The following table gives the lattice parameter b, density and volume per atom for 12 crystals of space group Pm that contain selenium. These values come from PBE+D3(BJ) calculations carried out in GPAW 26.7.0. Mean atomic masses are obtained from the formula and are not results of the calculations.

| crystal | b (Å) | density (g/cm³) | volume per atom (Å³) | mean atomic mass (u) |
|---|---|---|---|---|
| W2Te3Se | 3.4188 | 9.650 | 23.787 | 138 |
| W3MoTe7Se | 3.4524 | 9.398 | 23.848 | 135 |
| NbW3Te6Se2 | 3.4219 | 9.234 | 23.498 | 131 |
| Ta2Pt2Se7S | 3.5483 | 8.990 | 20.579 | 111 |
| ReW2MoSe8 | 3.2456 | 8.797 | 20.161 | 107 |
| NbW3SeS7 | 3.2076 | 7.327 | 17.901 | 79 |
| Bi4Se3SI4 | 4.1935 | 7.101 | 31.425 | 134 |
| Nb2W2SeS7 | 3.2411 | 6.489 | 18.273 | 71 |
| TaMo3Se3S5 | 3.2365 | 6.474 | 18.511 | 72 |
| BiSb6AsSe12 | 4.0013 | 6.281 | 25.937 | 98 |
| ZrHf3Se3S5 | 3.6548 | 6.240 | 22.705 | 85 |
| ZrSn3Se5S3 | 3.7439 | 5.345 | 24.297 | 78 |

The largest volume per atom in the set belongs to Bi4Se3SI4, at 31.425 Å³, while NbW3SeS7 has the smallest volume per atom, at 17.901 Å³. Crystals with a larger volume per atom tend to have a larger lattice parameter b as well. Compared with Ta2Pt2Se7S, W2Te3Se has a larger volume per atom (23.787 Å³ against 20.579 Å³) but a smaller lattice parameter b (3.4188 Å against 3.5483 Å), contrary to the trend. The mean volume per atom is 19.891 Å³ among the 3 crystals that contain niobium and 23.472 Å³ among the rest.